**Crystals of space group P-42m: formation energy and lattice parameter a**

For 10 crystals of space group P-42m, formation energy and lattice parameter a were computed with MACE-MPA-0+D3(BJ), using MACE, and are collected below.

```
crystal     formation energy (eV/atom)   a (Å)
Al2GaInSb4                      -0.077  6.2434
In4SbAsP2                       -0.119  6.1220
Mg3AsP                          -0.452  6.0281
Al4SbAsP2                       -0.373  5.6439
Ga4SbAsP2                       -0.275  5.6433
Al2GaInP4                       -0.424  5.5843
ScAlIn2N4                       -0.791  4.8056
ScAlGa2N4                       -1.061  4.5936
Al2GaInN4                       -0.895  4.5468
ScAlB2N4                        -0.956  4.0433
```

At the top of the range sits Al2GaInSb4, with a lattice parameter a of 6.2434 Å. ScAlB2N4 is at the bottom with 4.0433 Å. Set side by side, formation energy and lattice parameter a mostly move in the same direction, a higher formation energy going with a larger lattice parameter a. Not every pair follows the tendency. The formation energy of Ga4SbAsP2 is higher than that of Mg3AsP (-0.275 eV/atom versus -0.452 eV/atom), while its lattice parameter a of 5.6433 Å is smaller than the 6.0281 Å of Mg3AsP. Mean lattice parameter a: 4.4973 Å for the 4 crystals that contain nitrogen, 5.8775 Å for all others.